**Point defects in crystals that contain oxygen compared by maximum atomic spin moment and gap between filled and empty levels**

SIESTA 5.4.2 calculations with PBEsol gave the maximum atomic spin moment and gap between filled and empty levels of the 11 point defects in crystals that contain oxygen in the table. Structures were relaxed beforehand with PBE.

```
crystal,crystal structure,defect,max. spin moment of an atom (μB),gap between filled and empty levels (eV)
Na2HgO2,I4/mmm,"Na-on-Hg antisite, cell of 25 atoms",0.38,0.00
Zn5CdO6,P3m1,"Cu-doped, cell of 36 atoms",0.55,0.00
YNbSi2O8,I-4,"B-doped, cell of 24 atoms",0.22,0.00
NaAlO2,R-3m,"Al vacancy, +1.2% biaxial strain in the (0001) plane, cell of 27 atoms",0.41,0.00
BaTiO3,R3m,"Ti vacancy, −1.6% biaxial strain in the (0001) plane, cell of 34 atoms",0.40,0.00
ZnAlInO4,R3m,"Zn vacancy, cell of 48 atoms",0.33,0.00
YNbO4,P2/c,"H-doped, cell of 24 atoms",0.41,0.14
MgV2O6,C2/m,"Mg-on-V antisite, cell of 27 atoms",1.21,0.15
TaNbO5,Pmc2_1,10% N,0.73,0.27
CaMoO4,I4_1/a,12.5% N,0.62,0.28
RbNaH2O2,Pm,"H vacancy (site 2 of 2), cell of 47 atoms",0.89,0.58
```

The Mg-on-V antisite in MgV2O6 has the largest maximum atomic spin moment in the table (1.21 μB), and B-doped YNbSi2O8 has the smallest maximum atomic spin moment (0.22 μB). Crystals with a larger maximum atomic spin moment tend to have a larger gap between filled and empty levels. An exception: the Mg-on-V antisite in MgV2O6 has a larger maximum atomic spin moment than CaMoO4 with 12.5% N (1.21 μB against 0.62 μB), yet its gap between filled and empty levels is smaller (0.15 eV against 0.28 eV).